**Computed mean nearest-neighbour distance and net spin moment per atom for films that contain iron**

The table that follows reports the mean nearest-neighbour distance and net spin moment per atom of 16 films that contain iron, each calculated with PBEsol in GPAW.

| crystal | crystal structure | film | mean nearest-neighbour distance (Å) | net moment per atom (μB) |
|---|---|---|---|---|
| FeNiB2(010) | Pmc2_1 | 11.7 Å | 1.9260 | 0.198 |
| FeGe2(101) | I4/mcm | 9.4 Å | 2.4320 | 0.462 |
| Cs2NaFeF6(110) | Fm-3m | 12.3 Å | 2.1914 | 0.500 |
| MnFeB2(010) | Pmc2_1 | 12.1 Å | 1.9359 | 0.823 |
| FeRu(0001) | – | 8 Å, Fe at the surface | 2.5374 | 1.147 |
| Al2Fe3Rh5(110) | – | 10 Å, Al at the surface | 2.5419 | 1.283 |
| Ti2Fe3Co5(110) | – | 10 Å, Ti at the surface | 2.3976 | 1.317 |
| CrFeTe2(10-10) | P-3m1 | 3.5 Å | 2.6278 | 1.443 |
| Fe5Cu2(110) | – | 14 Å, Cu at the surface | 2.4245 | 1.604 |
| MnFe(110) | CsCl type | 5.9 Å | 2.3687 | 1.669 |
| FeNi(11-20) | WC type | 6.2 Å | 2.4132 | 1.742 |
| FePt(110) | P4/mmm | 3.8 Å | 2.5649 | 1.790 |
| GaFe3(111) | Cu3Au type | 4.2 Å | 2.4299 | 1.827 |
| Fe2CoNi(110) | P4/mmm | 8.1 Å | 2.3836 | 1.982 |
| FeRh(110) | CsCl type | 4.2 Å | 2.4998 | 2.138 |
| FeCo(10-10) | R-3m | 3.6 Å | 2.3918 | 2.254 |

Across these crystals, knowing the mean nearest-neighbour distance says little about the net spin moment per atom. Of all the entries, FeCo(10-10) reaches the largest net spin moment per atom, 2.254 μB, whereas FeNiB2(010) shows the smallest, 0.198 μB.

The 3 crystals that contain cobalt have a mean net spin moment per atom of 1.851 μB, while the others average 1.279 μB. With an almost equal mean nearest-neighbour distance, 2.4320 Å for FeGe2(101) and 2.4299 Å for GaFe3(111), the two crystals still differ clearly in their net spin moment per atom: 0.462 μB against 1.827 μB.